Crystals that contain lead, calculated mean nearest-neighbour distance and minimum direct gap

The table below lists mean nearest-neighbour distance and minimum direct gap for 9 crystals that contain lead, calculated with r2SCAN in VASP 6.6.1.

```
crystal             mean nearest-neighbour distance (Å)  minimum direct gap (eV)
SnPb3Te4 (P4/mmm)                                  3.23                     0.59
SnPb3Te4 (R3m)                                     3.14                     0.35
CsPbBr3 (I4/mcm)                                   3.14                     2.18
PbBrF (P4/nmm)                                     2.77                     2.97
ZrPb2O6 (P-3m1)                                    2.24                     0.86
SrPbO3 (P6_3mc)                                    2.24                     1.82
SrHf2PbO6 (P4/mmm)                                 2.22                     3.77
SrZr2PbO6 (Pmm2)                                   2.16                     3.89
CaSn2PbO6 (Pmm2)                                   2.12                     3.07
```

Minimum direct gap generally runs against mean nearest-neighbour distance: crystals whose mean nearest-neighbour distance is larger mostly have a smaller minimum direct gap. Compare CsPbBr3 and ZrPb2O6: CsPbBr3 has the larger mean nearest-neighbour distance (3.14 Å, 2.24 Å), yet its minimum direct gap of 2.18 eV is larger than that of ZrPb2O6, 0.86 eV. SnPb3Te4 (P4/mmm) has the largest mean nearest-neighbour distance, 3.23 Å, and CaSn2PbO6 the smallest, 2.12 Å. With almost equal mean nearest-neighbour distance (2.24 Å, 2.22 Å), ZrPb2O6 and SrHf2PbO6 still differ in minimum direct gap, at 0.86 eV and 3.77 eV.